**Calculated minimum optical phonon frequency and Poisson's ratio of crystals of space group R3m**

The table lists the minimum optical phonon frequency and Poisson's ratio of 17 crystals of space group R3m, calculated with SevenNet-l3i5 in SevenNet.

| crystal | min. optical phonon at Γ (cm⁻¹) | Poisson's ratio |
|---|---|---|
| Cu2AgPt | 50.52 | 0.3775 |
| TaWC | 105.95 | 0.3756 |
| Zn2Hg3Se2S3 | 21.16 | 0.3598 |
| Zn3Cd2Se2S3 | 26.92 | 0.3544 |
| NbSiC2 | 146.69 | 0.3421 |
| Sc2Zn3O6 | 63.27 | 0.3408 |
| CdGeAsP | 51.26 | 0.3383 |
| Y3GaInN5 | 70.35 | 0.3333 |
| Sc2ZnO4 | 91.08 | 0.3330 |
| Ti3Co8W | 29.99 | 0.3293 |
| ScZnAlO4 | 107.77 | 0.3276 |
| TaNbSiC | 138.93 | 0.3026 |
| Al4AsP3 | 69.46 | 0.2955 |
| Al5SbAs3P | 44.69 | 0.2931 |
| Ga7Sb2As5 | 27.53 | 0.2915 |
| GaB3Sb2P2 | 68.73 | 0.2681 |
| Al2GaIn2P5 | 45.27 | 0.2611 |

The table shows no clear relation between the minimum optical phonon frequency and the Poisson's ratio. The Poisson's ratio ranges from 0.2611 for Al2GaIn2P5 to 0.3775 for Cu2AgPt.